Below are the calculated density of states near the Fermi level and maximum atomic spin moment of 8 point defects in crystals that contain hafnium. The calculations used PBEsol as implemented in VASP.

| crystal | crystal structure | defect | DOS within 0.4 eV of the Fermi level (states/eV per atom) | max. spin moment of an atom (μB) |
|---|---|---|---|---|
| CaHfNi10 | P6/mmm | 10% Cd | 0.998 | 0.2 |
| HfVO4 | Cmmm | In-doped, cell of 24 atoms | 0.335 | 0.9 |
| HfCo4Mo | F-43m | Co-on-Mo antisite, cell of 24 atoms | 1.564 | 1.5 |
| Hf4CrN5 | I4/m | O-doped, cell of 30 atoms | 0.393 | 2.0 |
| HfTi2NiSi4 | Pm | 12.5% Mn | 0.566 | 2.1 |
| Sr2HfCrO6 | Fm-3m | Sb-doped, cell of 40 atoms | 0.249 | 2.1 |
| Hf3GaC | Cmcm | 16.7% Mn | 0.586 | 2.4 |
| HfMoN2 | P-6m2 | Mn-doped, cell of 36 atoms | 0.478 | 3.9 |

The highest density of states near the Fermi level in the table belongs to the Co-on-Mo antisite in HfCo4Mo (1.564 states/eV per atom), the lowest to Sb-doped Sr2HfCrO6 (0.249 states/eV per atom). Within this set, there is no evident tendency linking density of states near the Fermi level with maximum atomic spin moment.